### Overview of the calculated density, band gap and volume per atom of crystals that contain selenium

Calculations with HSE06 in VASP were carried out for 10 crystals that contain selenium. The resulting density, band gap and volume per atom are summarized in the table.

| crystal | density (g/cm³) | band gap (eV) | volume per atom (Å³) |
|---|---|---|---|
| MgSe (R3m) | 3.26 | 3.6 | 26.273 |
| CaSe (rock salt) | 3.77 | 3.0 | 26.246 |
| NaInSe2 (I-42d) | 3.99 | 2.4 | 30.756 |
| MnSe (zinc blende) | 4.20 | 1.6 | 26.481 |
| GeSe2 (P3_121) | 4.64 | 2.2 | 27.510 |
| YSe (rock salt) | 5.92 | 0.0 | 23.531 |
| ZnHg2PbSe4 (R3m) | 6.84 | 0.9 | 30.030 |
| SnPb5Se6 (C2/m) | 7.77 | 0.6 | 29.020 |
| RhIrSb2Se2 (P2_1) | 9.79 | 1.4 | 19.690 |
| PtSe (P4_2/m) | 11.59 | 1.0 | 19.637 |

Across the table, a larger band gap mostly coincides with a lower density. Counter to the trend, RhIrSb2Se2 shows a density of 9.79 g/cm³, which is higher than the 5.92 g/cm³ found for YSe, even though RhIrSb2Se2 has the larger band gap (1.4 eV against 0.0 eV). The largest band gap in the table is found for MgSe (3.6 eV), and the smallest band gap for YSe (0.0 eV).